**Calculated volumes per atom of crystals of space group Pnma**

This report covers 17 crystals of space group Pnma. Their volumes per atom were obtained from SevenNet-l3i5 calculations carried out in SevenNet and are given in the following table. The column for mean atomic mass requires no calculation, since it is determined by the formula.

\begin{tabular}{lrr}
\hline
crystal & mean atomic mass (u) & volume per atom (Å³) \\
\hline
Ca3Au & 79.30 & 32.862 \\
Na2Te & 57.86 & 30.115 \\
TlAgTe & 146.62 & 29.306 \\
YNi & 73.80 & 20.251 \\
CuAsS & 56.84 & 19.860 \\
SrCO3 & 29.53 & 14.936 \\
AlPd & 66.70 & 14.632 \\
InBiO3 & 74.36 & 14.197 \\
TiNiGe & 59.73 & 14.007 \\
SrSnO3 & 50.87 & 13.778 \\
TiNiSi & 44.88 & 13.219 \\
LaTiO3 & 46.95 & 12.541 \\
MnP & 42.96 & 11.947 \\
CaTiO3 & 27.19 & 11.455 \\
CoNiSi & 48.57 & 10.738 \\
Co2Si & 48.65 & 10.658 \\
TiFeO3 & 30.34 & 10.366 \\
\hline
\end{tabular}

Where the volume per atom is larger, the mean atomic mass is usually higher too. One departure from the trend concerns SrCO3 and Co2Si. With a volume per atom of 14.936 Å³, SrCO3 lies above Co2Si at 10.658 Å³, but its mean atomic mass, 29.53 u, is lower than that of Co2Si, 48.65 u. The largest volume per atom in the table belongs to Ca3Au (32.862 Å³), the smallest to TiFeO3 (10.366 Å³).